Films that contain iron: mean nearest-neighbour distance and maximum atomic spin moment

This table covers 10 films that contain iron. For each, it gives the mean nearest-neighbour distance and maximum atomic spin moment, calculated with PBEsol in VASP.

```
crystal           crystal structure                     film  mean nearest-neighbour distance (Å)  max. spin moment of an atom (μB)
Fe2CoO3(001)                 I4/mmm                   19.0 Å                               2.0771                             3.677
Cd3Fe2O5(001)                     –  12 Å, Fe at the surface                               2.1809                             3.636
Ta2FeO6(100)               P4_2/mnm                    7.2 Å                               1.9106                             3.510
Fe3Ni2(0001)                   R-3m                    8.1 Å                               2.3105                             3.031
Fe4Ni(110)                     I4/m                   13.3 Å                               2.4104                             2.925
FeNi2(110)                     Pmmm                    8.1 Å                               2.4230                             2.825
FeCo(110)                 CsCl type                    5.9 Å                               2.3863                             2.803
CrFeTe2(11-20)                P-3m1                    4.0 Å                               2.5803                             2.788
Fe2As(001)                   P4/nmm                   17.3 Å                               2.3772                             2.486
Fe5Ge3Pb2(10-10)                  –   7 Å, Pb at the surface                               2.4463                             2.116
```

The maximum atomic spin moment is largest for Fe2CoO3(001), at 3.677 μB, and smallest for Fe5Ge3Pb2(10-10), at 2.116 μB. The maximum atomic spin moment largely runs against the mean nearest-neighbour distance. Crystals with a larger mean nearest-neighbour distance mostly show a smaller maximum atomic spin moment. Compare FeNi2(110) with Fe2As(001). The mean nearest-neighbour distance of FeNi2(110) is larger, at 2.4230 Å against 2.3772 Å. But its maximum atomic spin moment is larger, at 2.825 μB against 2.486 μB. The 3 crystals that contain oxygen have a mean maximum atomic spin moment of 3.608 μB. The others have a mean of 2.711 μB. The mean nearest-neighbour distance of FeNi2(110) (2.4230 Å) is close to that of Fe5Ge3Pb2(10-10) (2.4463 Å). The maximum atomic spin moment, however, is 2.825 μB for FeNi2(110) and 2.116 μB for Fe5Ge3Pb2(10-10).